Table of surface energy and mean nearest-neighbour distance for films that contain nickel

For each of 7 films that contain nickel, the table gives the surface energy and mean nearest-neighbour distance as calculated with HSE06 in the unnamed code.

```
crystal          crystal structure    film  surface energy (J/m²)  mean nearest-neighbour distance (Å)
SrNiO3(10-10)               P6_3mc  13.9 Å                    0.6                                 1.99
MgNiO3(0001)                   R-3   4.5 Å                    1.0                                 1.85
BaY2NiO5(100)                 Immm   5.6 Å                    1.4                                 2.16
NiMoO4(110)                   Cmcm  14.1 Å                    2.2                                 1.79
Y2ZnNiO6(11-20)                R-3  10.9 Å                    1.1                                 1.93
NiWO4(010)                    P2/c   5.6 Å                    0.8                                 1.80
BaNiF6(11-20)                 R-3m   3.7 Å                    0.3                                 1.89
```

No crystal in the table exceeds NiMoO4(110) in surface energy (2.2 J/m²), and none falls below BaNiF6(11-20) (0.3 J/m²). The mean nearest-neighbour distance does not follow the surface energy in any consistent way here.